Results for point defects in crystals that contain iron: maximum shift of a host atom, outward shift of the neighbours and maximum atomic spin moment

We ran r2SCAN calculations in the unnamed code for 10 point defects in crystals that contain iron, and the table gives their maximum shift of a host atom, outward shift of the neighbours and maximum atomic spin moment.

```
crystal     crystal structure                                       defect  max. shift of a host atom (Å)  mean outward shift of neighbours (Å)  max. spin moment of an atom (μB)
ZrFe4P2              P4_2/mnm          Fe-on-Zr antisite, cell of 28 atoms                           0.03                                −0.013                               3.3
NbFeF6                  Fm-3m          Fe-on-Nb antisite, cell of 32 atoms                           0.05                                 0.048                               4.0
Al3Fe5                  Im-3m          Fe-on-Al antisite, cell of 32 atoms                           0.08                                −0.032                               2.8
Fe7Pt                   Im-3m  Fe vacancy (next to 8 Fe), cell of 31 atoms                           0.09                                −0.087                               3.1
Nb2FePtSn2              I-42d          Nb-on-Fe antisite, cell of 24 atoms                           0.14                                 0.106                               1.3
Al3Fe2                 I4/mmm          Al-on-Fe antisite, cell of 25 atoms                           0.15                                 0.136                               0.8
LiLa2FeO6                 R-3          Fe-on-Li antisite, cell of 40 atoms                           0.23                                −0.157                               3.0
BiFeO3                    R3c                 Bi vacancy, cell of 29 atoms                           0.35                                 0.264                               3.7
FeBO3                    R-3c           B-on-Fe antisite, cell of 40 atoms                           0.36                                −0.070                               3.9
FeSbO4                  I-4m2                 Sb vacancy, cell of 35 atoms                           0.56                                 0.222                               3.8
```

For the maximum atomic spin moment, the two ends of the table are the Al-on-Fe antisite in Al3Fe2 at 0.8 μB and the Fe-on-Nb antisite in NbFeF6 at 4.0 μB. For these crystals, the maximum shift of a host atom and the maximum atomic spin moment show no evident connection. For the 4 crystals that contain oxygen, the mean maximum atomic spin moment is 3.6 μB. For all other crystals it is 2.5 μB.